### Results for crystals that contain oxygen: calculated volume per atom and density

Calculations with PBE in the unnamed plane-wave code provided the volume per atom and density of 11 crystals that contain oxygen, which are presented in the following table. Unlike the other columns, the mean atomic mass is not a result of the calculations but is obtained from the formula of each crystal.

| crystal | structure | mean atomic mass (u) | volume per atom (Å³) | density (g/cm³) |
|---|---|---|---|---|
| BiSb2O2 | P4/mmm | 96.90 | 22.53 | 7.1 |
| TeO | zinc blende | 71.80 | 21.03 | 5.7 |
| SiO2 | I4/m | 20.03 | 17.83 | 1.9 |
| MgSi4O8 | P-6m2 | 20.36 | 16.21 | 2.1 |
| BaZrO3 | I4/mcm | 55.31 | 15.09 | 6.1 |
| Zn5O | P-6m2 | 57.15 | 13.85 | 6.9 |
| ZnO | Pmmn | 40.69 | 13.47 | 5.0 |
| SnO2 | Imm2 | 50.24 | 11.34 | 7.4 |
| TiO2 | P4_2/nmc | 26.62 | 10.19 | 4.3 |
| Ti3NO2 | P-62m | 31.60 | 9.79 | 5.4 |
| CuO | CsCl type | 39.77 | 9.15 | 7.2 |

In the majority of cases, the crystals of higher mean atomic mass are also those of higher density. One departure from the trend concerns TeO and CuO. With 71.80 u against 39.77 u, TeO has the higher mean atomic mass, but its density (5.7 g/cm³) is lower than that of CuO (7.2 g/cm³).

Since the volume per atom of TeO, 21.03 Å³, exceeds that of CuO, 9.15 Å³, the density of TeO is lower despite its heavier atoms. The highest density in the table belongs to SnO2, with 7.4 g/cm³. At the other end of the range lies SiO2, with 1.9 g/cm³.